# Table of band gaps for crystals that contain sodium

This entry gives the calculated band gaps for 11 crystals that contain sodium, obtained with PBE0@PBE in GPAW. The geometries rest on a prior relaxation with PBEsol, a different method from the one used for the values. The mean atomic mass does not come from the calculations. It follows from the formula.

```
crystal                    band gap (eV)  mean atomic mass (u)
RbNaO (P4/nmm)                       2.9                 41.49
Na2GeO3 (Cmc2_1)                     5.6                 27.77
Na2Se (antifluorite)                 3.6                 41.65
NaLiS (half-Heusler)                 4.9                 20.66
Na4SeS (P4/mmm)                      3.9                 33.83
NaNbO3 (cubic perovskite)            4.2                 32.78
KNaI2O8 (R-3m)                       5.1                 36.99
Na2Sb2Te3Se (Pm)                     1.8                 93.91
KNaH2 (P4/mmm)                       4.2                 16.03
Na9Sb2P (Immm)                       1.6                 40.12
NaHS (Pbcm)                          4.9                 18.69
```

Na2GeO3 shows the largest band gap in the table, at 5.6 eV, while Na9Sb2P shows the smallest band gap, at 1.6 eV. In most pairs of crystals, the one with the higher mean atomic mass has the smaller band gap. Against the trend, the band gap of KNaI2O8 is larger than that of KNaH2, 5.1 eV against 4.2 eV, although its mean atomic mass is higher, 36.99 u against 16.03 u.